## A survey of sheets that contain antimony: computed band gap and energy above the bulk

The following table reports calculated values of the band gap and energy above the bulk for 11 sheets that contain antimony, obtained at the PBE+D3(BJ) level in GPAW.

\begin{tabular}{lrrr}
\hline
crystal & form & band gap (eV) & energy above the bulk (J/m²) \\
\hline
Cu2Sb2Se5 & single layer & 0.00 & 0.469 \\
TiZnSb2 & 4 layers & 0.00 & 0.582 \\
HfSbCl & 2 layers & 0.00 & 0.417 \\
InSbTe3 & single layer & 0.28 & 0.463 \\
ScSb3Te5Se & 2 layers & 0.40 & 0.483 \\
InBi2SbTe4S2 & 2 layers & 0.54 & 0.424 \\
InBi2SbTe3Se3 & single layer & 0.75 & 0.419 \\
SbAsTe2S & single layer & 0.84 & 0.454 \\
ScBi2SbTe4Se2 & single layer & 0.89 & 0.403 \\
SbAsI6 & 2 layers & 1.98 & 0.231 \\
YSbI6 & 2 layers & 2.65 & 0.212 \\
\hline
\end{tabular}

Taken together, the entries show the band gap falling as the energy above the bulk grows in most cases, so that a higher energy above the bulk mostly goes with a smaller band gap. One departure from the trend concerns ScSb3Te5Se and HfSbCl. Although the energy above the bulk of ScSb3Te5Se is higher, at 0.483 J/m² compared with 0.417 J/m², its band gap is larger, 0.40 eV against 0.00 eV.